The table below lists the electron affinity and band gap of 9 films that contain phosphorus, all calculated with PBE in VASP 6.6.1. The crystal structures had been relaxed beforehand with PBEsol.

| crystal | crystal structure | film | electron affinity (eV) | band gap (eV) |
|---|---|---|---|---|
| RuP4(001) | P-1 | 18.6 Å | 4.6 | 0.41 |
| ZnGeP2(110) | I-42d | 7.7 Å | 4.6 | 0.65 |
| Al6SbAs2P3(100) | C2 | 12.0 Å | 4.4 | 0.86 |
| Sb2PClO(100) | P4/nmm | 7.8 Å | 4.2 | 0.55 |
| AlGa2AsP2(010) | Cm | 7.8 Å | 4.2 | 1.17 |
| InP(110) | zinc blende | 12.5 Å | 4.0 | 1.14 |
| Al3Sb2P(110) | Cmc2_1 | 12.5 Å | 3.9 | 1.24 |
| AlInP2(11-20) | P3m1 | 4.0 Å | 3.7 | 2.08 |
| NaLaCd4P4(100) | P2/m | 14.0 Å | 3.3 | 1.00 |

On the whole, the band gap is smaller in crystals whose electron affinity is larger, although not in every case. A counterexample is provided by AlGa2AsP2(010) and NaLaCd4P4(100). With an electron affinity of 4.2 eV, AlGa2AsP2(010) lies above NaLaCd4P4(100) at 3.3 eV, but its band gap, at 1.17 eV, is larger than the 1.00 eV found for NaLaCd4P4(100).